Values for outward shift of the neighbours and gap between filled and empty levels of 11 point defects in crystals that contain tin come from PBE calculations run in VASP.

```
crystal	crystal structure	defect	mean outward shift of neighbours (Å)	gap between filled and empty levels (eV)
SnSiO4	P2_1	Sn-on-Si antisite, cell of 24 atoms	0.3	2.4
SiGe3Sn2N8	C2	Si-on-Ge antisite (site 2 of 2), cell of 28 atoms	-0.1	1.1
CdSnO3	C2/m	O vacancy (next to 1 Cd and 2 Sn), cell of 29 atoms	-0.1	1.1
Ti2SnPb3O9	Pm	Pb vacancy (site 3 of 3), cell of 29 atoms	0.2	0.5
HfSnS4	Imma	Hf-on-Sn antisite, cell of 24 atoms	0.0	0.1
Si4GeSn	Imm2	Si vacancy (next to 2 Ge and 2 Si), cell of 29 atoms	-0.2	0.0
Si2Sn	Imm2	Si vacancy (next to 1 Si and 3 Sn), cell of 29 atoms	-0.3	0.0
Si8Ge7Sn	R3m	Si vacancy (site 2 of 8), cell of 47 atoms	-0.4	0.0
ZnSnO3	R32	Sn-on-Zn antisite, cell of 40 atoms	0.0	0.0
SiGeSn	P3m1	Si-on-Sn antisite (next to 1 Ge and 3 Si), cell of 36 atoms	-0.2	0.0
Si5Ge6Sn	Pm	Ge vacancy (site 1 of 6), cell of 23 atoms	-0.2	0.0
```

A larger gap between filled and empty levels usually goes with a larger outward shift of the neighbours. An exception: the Si-on-Ge antisite in SiGe3Sn2N8 has a larger gap between filled and empty levels than the Hf-on-Sn antisite in HfSnS4 (1.1 eV, 0.1 eV), and still its outward shift of the neighbours is smaller (-0.1 Å, 0.0 Å). The Sn-on-Si antisite in SnSiO4 tops the table in outward shift of the neighbours with 0.3 Å, while the Si vacancy in Si8Ge7Sn sits at the bottom with -0.4 Å. Averaged over the 4 crystals that contain oxygen, the outward shift of the neighbours is 0.1 Å, against -0.2 Å for the rest.